Calculated values of the density and volume per atom for 9 crystals that contain barium are summarized below. The calculations used PBEsol as implemented in CP2K 2026.2.

| crystal | density (g/cm³) | volume per atom (Å³) |
|---|---|---|
| Ba4Sb3 (I-43d) | 5.28 | 41.10 |
| Ba2TiSnO6 (P4/mmm) | 6.50 | 13.72 |
| Ba3SrBi2O9 (P-3m1) | 6.87 | 17.11 |
| BaSrAl8 (P4/mmm) | 3.22 | 22.75 |
| Ba2TiSnO6 (Pmm2) | 6.51 | 13.70 |
| BaZrSe3 (P6_3/mmc) | 5.52 | 27.99 |
| BaCdSb2 (I4/mmm) | 6.40 | 32.01 |
| Ba4BiSb (Cmcm) | 5.50 | 44.30 |
| BaSrRuO4 (I4mm) | 6.42 | 14.42 |

The values of the density span a range between BaSrAl8, at 3.22 g/cm³, and Ba3SrBi2O9, at 6.87 g/cm³. Crystals with a larger volume per atom tend to have a lower density, although the trend is not strict. An example that departs from the trend is Ba3SrBi2O9. Its volume per atom of 17.11 Å³ lies above the 13.72 Å³ of Ba2TiSnO6 (P4/mmm), yet its density is higher: 6.87 g/cm³ against 6.50 g/cm³. That Ba3SrBi2O9 is denser than Ba2TiSnO6 (P4/mmm) with a larger volume per atom is a consequence of its heavier atoms. With mean atomic masses of 70.77 u and 53.72 u, respectively, the ratio of mass to volume per atom, which is the density, comes out higher for Ba3SrBi2O9. The tendency likewise fails for BaCdSb2 and BaSrAl8. At 32.01 Å³, the volume per atom of BaCdSb2 is larger than the 22.75 Å³ of BaSrAl8, while its density, at 6.40 g/cm³, is higher than that of BaSrAl8 (3.22 g/cm³). Although BaCdSb2 has the larger volume per atom, it is the denser of the two because its atoms are heavier on average, 123.31 u against 44.08 u for BaSrAl8. Density is the mean atomic mass divided by the volume per atom, so this difference in mass accounts for the result. A mean density of 6.58 g/cm³ is found for the 4 crystals that contain oxygen, compared with 5.18 g/cm³ for the rest.